This table collects calculated lattice parameter b and mean nearest-neighbour distance for 6 crystals of space group Pnma that contain platinum, obtained with r2SCAN as implemented in the unnamed plane-wave code. From the formula alone follows the mean atomic mass, so this column is not a calculated result.

```
crystal  b (Å)  mean nearest-neighbour distance (Å)  mean atomic mass (u)
CaGaPt   4.419                                2.722                 101.6
PtGe     3.705                                2.484                 133.9
HfPtSi   3.886                                2.557                 133.9
ZrPtSi   3.912                                2.578                 104.8
TiPtSi   3.792                                2.469                  90.3
PtSi     3.604                                2.417                 111.6
```

At 4.419 Å, the lattice parameter b of CaGaPt is the largest in the table, while PtSi has the smallest, 3.604 Å. Where the lattice parameter b is larger, the mean nearest-neighbour distance is in most cases larger too. Compared with PtGe, TiPtSi has the larger lattice parameter b (3.792 Å against 3.705 Å), but its mean nearest-neighbour distance, 2.469 Å, is smaller than the 2.484 Å of PtGe. Down one group of the periodic table, the lattice parameter b does not change in one direction throughout: TiPtSi 3.792 Å, ZrPtSi 3.912 Å, HfPtSi 3.886 Å.